### Calculated minimum direct gaps for crystals that contain hafnium

Calculations with LDA in GPAW 26.7.0 were carried out for 9 crystals that contain hafnium, and the resulting minimum direct gaps are collected in the table. Geometries were taken from a previous relaxation with PBEsol. The mean atomic mass in the table is not a result of the calculations but follows directly from the formula.

| crystal | mean atomic mass (u) | minimum direct gap (eV) |
|---|---|---|
| HfO2 (P2_12_12) | 70.16 | 3.586 |
| HfGeO3 (P4mm) | 59.82 | 2.394 |
| SrHfTiPbO6 (Pmmm) | 61.72 | 2.344 |
| BaSrHf2O6 (Fm-3m) | 67.79 | 3.530 |
| BaHf2SnO6 (P4/mmm) | 70.90 | 3.155 |
| HfNbNO3 (P2_1) | 55.57 | 2.562 |
| BaCaHfSnO6 (F-43m) | 57.06 | 3.808 |
| ZrHf3O8 (Amm2) | 62.89 | 4.383 |
| Li8HfO6 (R-3) | 22.00 | 5.620 |

Of all entries, Li8HfO6 has the largest minimum direct gap, at 5.620 eV, while SrHfTiPbO6 has the smallest minimum direct gap, at 2.344 eV. No consistent tendency linking minimum direct gap to mean atomic mass can be made out from these data.